# Calculated band gap, electron affinity and ionisation energy of sheets that contain bromine

I've put the band gap, electron affinity and ionisation energy of 14 sheets that contain bromine into the table below. The figures come from HSE06 calculations run in VASP. These calculations start from structures relaxed earlier with PBE+D3(BJ).

| crystal | form | band gap (eV) | electron affinity (eV) | ionisation energy (eV) |
|---|---|---|---|---|
| Nb3Br8 | 2 layers | 0.3 | 4.3 | 4.61 |
| TiBrN | single layer | 1.6 | 5.3 | 6.93 |
| GaCuBr4 | 2 layers | 1.6 | 4.7 | 6.29 |
| NbAlBr2N2 | single layer | 2.1 | 4.1 | 6.19 |
| TiIrBr6 | single layer | 2.5 | 4.2 | 6.68 |
| ZrBrN | turned 180°, Br over N | 2.5 | 4.3 | 6.84 |
| SbBrO | single layer | 2.6 | 4.8 | 7.39 |
| AuBr | 3 layers | 2.6 | 3.4 | 6.03 |
| Bi4BrCl3O4 | 2 layers | 3.5 | 4.6 | 8.06 |
| LiCuBr2 | 2 layers | 3.9 | 2.8 | 6.69 |
| CdBr2 | single layer | 4.5 | 3.5 | 8.04 |
| MgCdBr2Cl2 | single layer | 4.9 | 3.2 | 8.12 |
| MgBr2 | single layer | 6.1 | 2.1 | 8.18 |
| Mg2BrCl3 | 2 layers | 6.8 | 2.0 | 8.74 |

On the whole, crystals with a higher ionisation energy also have a larger band gap, though not without exceptions. TiBrN has a higher ionisation energy than AuBr (6.93 eV against 6.03 eV), but its band gap, 1.6 eV, is smaller than that of AuBr, 2.6 eV.